A data brief on crystals of space group P1: band gap, density and volume per atom

We calculated the band gap, density and volume per atom of 9 crystals of space group P1 with PBE, using VASP. The results are summarized in the table. With PBE, calculated band gaps tend to fall below measured values.

| crystal | band gap (eV) | density (g/cm³) | volume per atom (Å³) |
|---|---|---|---|
| Pt9Rh7 | 0.0 | 17.25 | 14.9 |
| In8O11 | 0.6 | 6.90 | 13.9 |
| Sb | 0.0 | 6.70 | 30.2 |
| Bi2Te2O3 | 0.9 | 6.61 | 25.9 |
| Sr3HfBi | 0.0 | 5.46 | 39.6 |
| Al8O11 | 3.6 | 3.74 | 9.2 |
| BeCdS4 | 1.2 | 3.61 | 19.1 |
| Mg12H | 0.0 | 1.74 | 21.5 |
| H11NO4 | 4.5 | 0.93 | 9.9 |

In most cases, a crystal whose band gap is larger has a smaller volume per atom. One exception is Bi2Te2O3. Its band gap of 0.9 eV is larger than the 0.0 eV of Pt9Rh7, but its volume per atom, 25.9 Å³, is larger than that of Pt9Rh7, 14.9 Å³. BeCdS4 and In8O11 likewise depart from the pattern. The band gap is larger for BeCdS4 (1.2 eV) than for In8O11 (0.6 eV), whereas the volume per atom is larger for BeCdS4 (19.1 Å³) than for In8O11 (13.9 Å³).